Effective hole mass, effective electron mass and minimum direct gap for a set of crystals that contain tellurium

For 7 crystals that contain tellurium, the effective hole mass, effective electron mass and minimum direct gap were calculated with PBEsol, using GPAW. The values are collected below. All structures used here come from an earlier relaxation with PBE.

| crystal | hole mass (mₑ) | electron mass (mₑ) | minimum direct gap (eV) |
|---|---|---|---|
| MgZn2HgTe4 (P-4m2) | 0.16 | 0.062 | 0.611 |
| MgCd3Te2Se2 (P3m1) | 0.18 | 0.063 | 0.335 |
| MgZn3Te4 (P3m1) | 0.23 | 0.091 | 1.102 |
| BaZrAg2Te4 (Cmm2) | 0.56 | 0.461 | 1.499 |
| CdHg5Te6 (C2) | 0.57 | 0.366 | 0.657 |
| Mg2Cd2TeSe3 (Pmm2) | 0.61 | 0.115 | 0.887 |
| Li2CuTeS3I (Cm) | 0.77 | 0.366 | 1.118 |

The largest minimum direct gap in the set belongs to BaZrAg2Te4 at 1.499 eV, the smallest to MgCd3Te2Se2 at 0.335 eV. Sorting by effective electron mass roughly sorts by minimum direct gap as well, in the same direction. This does not hold for CdHg5Te6 against MgZn3Te4. With 0.366 mₑ its effective electron mass is larger than the 0.091 mₑ of MgZn3Te4, but its minimum direct gap is smaller: 0.657 eV compared with 1.102 eV. Taking only the 3 crystals that contain cadmium, the mean minimum direct gap comes to 0.626 eV, against 1.083 eV for the remaining ones.

Not all of these crystals are necessarily possible to make. The calculations do not settle that, and some exist only on paper.